Point defects in crystals that contain antimony: distance to the site's neighbours, density of states near the Fermi level and change in volume per atom

We start from a table of 12 point defects in crystals that contain antimony. For each one it gives the distance to the site's neighbours, density of states near the Fermi level and change in volume per atom, as calculated with LDA in CP2K.

```
crystal      crystal structure                                               defect  mean distance to neighbours (Å)  DOS within 0.4 eV of the Fermi level (states/eV per atom)  change in volume (%)
In4Sb2AsP                   Cm      12.5% Si, +3% biaxial strain in the (001) plane                             2.59                                                       0.13                  -1.6
Sb                        R-3m                           Al-doped, cell of 32 atoms                             2.97                                                       0.26                  -1.2
AlGa2Sb2P                 P3m1                           Se-doped, cell of 24 atoms                             2.56                                                       0.17                  -0.7
In2SbP                    P3m1                           Hg-doped, cell of 36 atoms                             2.66                                                       0.11                  -0.5
GaInSbAs                   R3m     25% Zn, +1.5% biaxial strain in the (0001) plane                             2.56                                                       0.20                   0.0
Mo3Sb7                   Im-3m                                             3.57% Sn                             2.94                                                       0.85                   0.1
GaInSbP                   P3m1                                               25% Sn                             2.68                                                       0.26                   0.6
LaSb2As3                  Amm2  8.33% Sn, +1.5% biaxial strain in the (10-10) plane                             3.01                                                       0.45                   0.7
GeSb2Te4                  R-3m                           Bi-doped, cell of 28 atoms                             3.12                                                       0.42                   0.7
GaGe2SbTe5                P3m1                                               25% In                             2.98                                                       0.31                   1.5
Ga2In3Sb4As                R3m                                             16.7% Pb                             2.90                                                       0.18                   1.5
GeSb2Te2Se2               R-3m                           Br-doped, cell of 28 atoms                             3.11                                                       0.43                   1.7
```

In this set, no crystal has a density of states near the Fermi level above that of Mo3Sb7 with 3.57% Sn (0.85 states/eV per atom), and none has one below that of Hg-doped In2SbP (0.11 states/eV per atom). If we order the crystals by distance to the site's neighbours, the density of states near the Fermi level mostly increases along the list as well. A case that runs against it is Bi-doped GeSb2Te4, whose distance to the site's neighbours of 3.12 Å exceeds the 2.94 Å of Mo3Sb7 with 3.57% Sn, while its density of states near the Fermi level of 0.42 states/eV per atom is lower than the value for Mo3Sb7 with 3.57% Sn, 0.85 states/eV per atom.